## Point defects in crystals that contain selenium, calculated gap between filled and empty levels and maximum atomic spin moment

For 8 point defects in crystals that contain selenium, we calculated the gap between filled and empty levels and maximum atomic spin moment with PBEsol, using VASP 6.6.1. The results are collected in the table below.

```
crystal	crystal structure	defect	gap between filled and empty levels (eV)	max. spin moment of an atom (μB)
Rb2GeSe3	C2/m	5.56% I	0.206	0.2
In6TeSe3S2	–	P-doped, sheet, cell of 36 atoms	0.158	0.2
ZnSnSe2	Pm	Sb-doped, cell of 32 atoms	0.000	0.2
MnSe	rock salt	Sb-doped, cell of 28 atoms	0.000	4.1
NaCuSe	P4/nmm	Co-doped, cell of 24 atoms	0.000	1.6
Al2GaInSe6	P1	16.7% Ti	0.088	0.7
In2SeS	–	Sb-doped, sheet, cell of 32 atoms	0.184	0.2
CdCu2GeSe4	I-42m	Co-doped, cell of 32 atoms	0.000	1.7
```

As a rule, the gap between filled and empty levels tends to be smaller where the maximum atomic spin moment is larger. Against the tendency, the gap between filled and empty levels of Al2GaInSe6 with 16.7% Ti is larger than that of Sb-doped ZnSnSe2 (0.088 eV against 0.000 eV), even though Al2GaInSe6 with 16.7% Ti has the larger maximum atomic spin moment (0.7 μB against 0.2 μB). For the 3 entries that contain indium, the gap between filled and empty levels averages 0.143 eV. The remaining entries average 0.041 eV.